### Young's modulus, mean nearest-neighbour distance and density in crystals that contain indium, calculated values

Listed below are 10 crystals that contain indium with their Young's modulus, mean nearest-neighbour distance and density, all calculated in VASP 6.6.1 with r2SCAN+rVV10.

```
crystal             Young's modulus (GPa)  mean nearest-neighbour distance (Å)  density (g/cm³)
InSb (zinc blende)                  57.82                                 2.83             5.65
GaInN2 (R-3m)                      286.14                                 2.19             8.05
In4AsN3 (P-43m)                    105.58                                 2.25             6.56
InP (wurtzite)                      87.30                                 2.55             4.75
GaIn3As4 (P-43m)                    83.13                                 2.53             5.55
InAu (rock salt)                    30.69                                 2.83            11.47
Lu2MgIn (Heusler)                   75.04                                 3.17             8.31
InAs (Pa-3)                         79.65                                 2.62             6.11
Sc2AlInN4 (Cmmm)                   368.08                                 2.17             5.46
GaIn3As4 (Pmm2)                     82.42                                 2.54             5.55
```

Crystals with a larger mean nearest-neighbour distance tend to have a lower Young's modulus, though not in every case. Compared with InAu, Lu2MgIn has the larger mean nearest-neighbour distance (3.17 Å against 2.83 Å) and still the higher Young's modulus (75.04 GPa against 30.69 GPa).

Sc2AlInN4 has the highest Young's modulus in the table (368.08 GPa). The lowest belongs to InAu (30.69 GPa). A mean Young's modulus of 253.27 GPa holds for the 3 crystals that contain nitrogen, and one of 70.86 GPa for the others.